Substitution energy and change in volume per atom of point defects in crystals that contain copper

For 8 point defects in crystals that contain copper, PET-OMat-S calculations in UPET yield the substitution energy and change in volume per atom shown in the table.

\begin{tabular}{lrrrr}
\hline
crystal & crystal structure & defect & substitution energy (eV) & change in volume (\%) \\
\hline
CuSe2 & Pa-3 & Fe-doped, cell of 24 atoms & -0.70 & -1.963 \\
GaCuSe2 & P3m1 & Zn-doped, cell of 36 atoms & -0.55 & -0.613 \\
CuAu3Sn4 & P-3m1 & In-doped, cell of 32 atoms & -0.09 & -0.306 \\
Cu3AuSn4 & P-3m1 & Mn-doped, cell of 32 atoms & 0.39 & -0.173 \\
Al4Cu3 & C2/m & Ga-doped, cell of 35 atoms & 0.21 & 0.211 \\
Cu3Sn & P6\_3/mmc & Sb-doped, cell of 24 atoms & 0.26 & 0.542 \\
Cu6PtAs & Fm-3m & Hg-doped, cell of 32 atoms & 1.40 & 1.611 \\
CuBSe2 & I-42d & I-doped, cell of 32 atoms & 2.00 & 2.316 \\
\hline
\end{tabular}

A higher substitution energy usually goes with a larger change in volume per atom in this set. Mn-doped Cu3AuSn4 and Ga-doped Al4Cu3 go the other way. Mn-doped Cu3AuSn4 has the higher substitution energy, 0.39 eV against 0.21 eV, and still its change in volume per atom is smaller, -0.173 % against 0.211 %. The substitution energy ranges from -0.70 eV for Fe-doped CuSe2 up to 2.00 eV for I-doped CuBSe2. Each defect is neutral, and its energy counts atoms as exchanged with the pure elements.